All values in the following table come from PBEsol calculations in SIESTA 5.4.2 and give the band gap and lattice parameter c of 7 crystals of space group Cmcm that contain fluorine.

| crystal | band gap (eV) | c (Å) |
|---|---|---|
| NaFeF3 | 0.000 | 7.424 |
| NaCoF3 | 0.000 | 7.361 |
| NaNiF3 | 1.179 | 7.288 |
| BiCN2F | 1.404 | 7.475 |
| LaCN2F | 2.516 | 7.797 |
| MgCdHF3 | 4.196 | 6.762 |
| NaMgF3 | 6.566 | 7.377 |

In this table the lattice parameter c and the band gap show no clear relation to each other.